Substitution energy, change in volume per atom, maximum gap near the Fermi level and distance to the site's neighbours for a set of rhenium-doped crystals

We calculated the substitution energy, change in volume per atom, maximum gap near the Fermi level and distance to the site's neighbours for 9 rhenium-doped crystals and collected the results in the table below. The method was r2SCAN+rVV10, and the program was the unnamed code.

| crystal | crystal structure | defect | substitution energy (eV) | change in volume (%) | max. gap near the Fermi level (eV) | mean distance to neighbours (Å) |
|---|---|---|---|---|---|---|
| LaNbO4 | I4_1/a | Re-doped, cell of 48 atoms | 5.659 | 0.0 | 2.5 | 1.853 |
| InGaZnO4 | R3m | Re-doped, cell of 28 atoms | 5.382 | 2.7 | 1.9 | 2.017 |
| GaN | wurtzite | Re-doped, cell of 36 atoms | 5.368 | 1.2 | 2.5 | 2.023 |
| SiC | P6_3mc | Re-doped, cell of 32 atoms | 5.062 | 2.2 | 1.1 | 1.995 |
| HfS2 | CdI2 type | Re-doped, cell of 27 atoms | 4.895 | -1.6 | 0.9 | 2.454 |
| ZnTe | zinc blende | Re-doped, cell of 32 atoms | 4.830 | -0.2 | 0.6 | 2.589 |
| InSe | R3m | Re-doped, cell of 28 atoms | 4.209 | -1.0 | 0.6 | 2.453 |
| WMoSeS3 | P3m1 | Re-doped, cell of 24 atoms | 1.942 | 0.0 | 0.4 | 2.387 |
| WMo3Se3S5 | Cm | Re-doped, cell of 24 atoms | 1.856 | -0.3 | 0.6 | 2.454 |

The 3 crystals that contain selenium had a mean maximum gap near the Fermi level of 0.5 eV. For the other crystals the mean was 1.6 eV. As a rule, a larger maximum gap near the Fermi level went along with a higher substitution energy in this table. The rule was a tendency, and it had exceptions. Not all crystals followed this. Compared with Re-doped InGaZnO4, Re-doped GaN had a larger maximum gap near the Fermi level, 2.5 eV against 1.9 eV, and still a lower substitution energy, 5.368 eV against 5.382 eV. We kept every defect neutral, and we calculated the defect energies for atoms exchanged with the pure elements.